**Computed maximum shift of a host atom and defect formation energy of some copper interstitials**

For 20 copper interstitials, the following table gives the maximum shift of a host atom and defect formation energy. All values were calculated with SevenNet-0, using SevenNet 0.13.0.

```
crystal,crystal structure,defect,max. shift of a host atom (Å),defect formation energy (eV)
Ce2O3,P-3m1,"Cu interstitial, cell of 31 atoms",0.11,3.833
La2O3,P-3m1,"Cu interstitial, +2% biaxial strain in the (0001) plane, cell of 31 atoms",0.29,3.308
AlIn2N3,Cm,"Cu interstitial, cell of 37 atoms",0.65,2.872
BP,wurtzite,"Cu interstitial, cell of 37 atoms",0.16,2.660
AlIn5N6,R3,"Cu interstitial, cell of 25 atoms",0.14,2.652
ScAlN2,P3m1,"Cu interstitial, cell of 37 atoms",0.17,2.647
GaF3,R-3c,"Cu interstitial, cell of 33 atoms",0.14,2.647
AlCuS2,I-42d,"Cu interstitial, cell of 33 atoms",0.17,1.768
Y2SeO2,P-3m1,"Cu interstitial, cell of 31 atoms",0.17,1.701
FePI,Pmn2_1,"Cu interstitial, cell of 25 atoms",0.23,1.069
NaLaSeO,R3m,"Cu interstitial, cell of 29 atoms",0.30,1.058
ThSO,P4/nmm,"Cu interstitial, cell of 25 atoms",0.09,1.017
MgMnS2,Cm,"Cu interstitial, cell of 33 atoms",1.09,0.965
Ga3SbAsP,P3m1,"Cu interstitial, cell of 25 atoms",0.19,0.891
Sn,diamond,"Cu interstitial, cell of 33 atoms",0.07,0.836
LuZnCuAs2,P3m1,"Cu interstitial, cell of 31 atoms",0.15,0.659
Pb6Te2Se3S,P3m1,"Cu interstitial, cell of 49 atoms",0.45,0.498
InCuSeS,R3m,"Cu interstitial, cell of 29 atoms",0.22,0.453
Ag2Te,P2_1/c,"Cu interstitial, cell of 25 atoms",0.35,0.410
Al3CuPt,P-3m1,"Cu interstitial, cell of 31 atoms",0.07,0.016
```

In this table, defect formation energy and maximum shift of a host atom show no clear relation to each other.

All defects considered here are neutral. Their energies are given for atoms exchanged with the pure elements.